The table holds calculated effective electron mass, density and minimum direct gap. It covers 11 crystals that contain yttrium. The calculations used PBE in the unnamed code.

| crystal | electron mass (mₑ) | density (g/cm³) | minimum direct gap (eV) |
|---|---|---|---|
| YGa2N3 (P3m1) | 0.15 | 5.39 | 1.308 |
| La2Lu2Y2O9 (P3m1) | 1.95 | 7.27 | 3.748 |
| LiYTe2 (R3m) | 2.28 | 3.88 | 2.060 |
| La2YAl3O9 (P4/mmm) | 0.56 | 6.06 | 3.542 |
| Y2ScInN4 (I4/mmm) | 0.12 | 6.00 | 0.487 |
| YScGaN3 (Imm2) | 0.37 | 5.59 | 1.651 |
| YGa3O6 (R3) | 0.28 | 5.91 | 2.854 |
| YScAl2O6 (P-3m1) | 0.42 | 4.17 | 4.137 |
| La2YSc3O9 (P4/mmm) | 0.79 | 5.38 | 2.645 |
| YF3 (Fm-3m) | 0.91 | 5.56 | 6.075 |
| Cs2LaYZn2Te6 (C2/m) | 0.35 | 4.93 | 1.526 |

La2Lu2Y2O9 has the highest density in the table, 7.27 g/cm³. LiYTe2 has the lowest density, 3.88 g/cm³. The effective electron mass does not predict the density here. No clear tendency is visible.